Using UPET with PET-MAD-S 1.6, the volume per atom and shear modulus were computed for 9 crystals of space group Pnma. The table below summarises the results.

```
crystal  volume per atom (Å³)  shear modulus (GPa)
KTlTe                   37.93                 4.42
CaZrTe3                 31.25                20.53
LaSeBr                  27.96                17.39
AgSbS                   26.95                 8.78
SrSi2                   25.79                23.79
CsAlH4                  19.55                 4.48
HfPtSi                  16.00                84.83
TiSi                    14.82                94.81
NaMgF3                  11.09                46.50
```

No crystal in the table exceeded TiSi in shear modulus (94.81 GPa), and none fell below KTlTe (4.42 GPa). The table showed a tendency for the volume per atom to be smaller in crystals where the shear modulus was higher.

One exception was CaZrTe3, whose shear modulus of 20.53 GPa was higher than the 4.48 GPa of CsAlH4, while its volume per atom, 31.25 Å³, was larger than that of CsAlH4, 19.55 Å³. The volume per atom of KTlTe was 37.93 Å³ and that of CsAlH4 was 19.55 Å³, a clear difference, while their shear modulus was nearly equal at 4.42 GPa and 4.48 GPa. The 3 crystals that contain silicon had a mean shear modulus of 67.81 GPa, compared with 17.02 GPa for the others.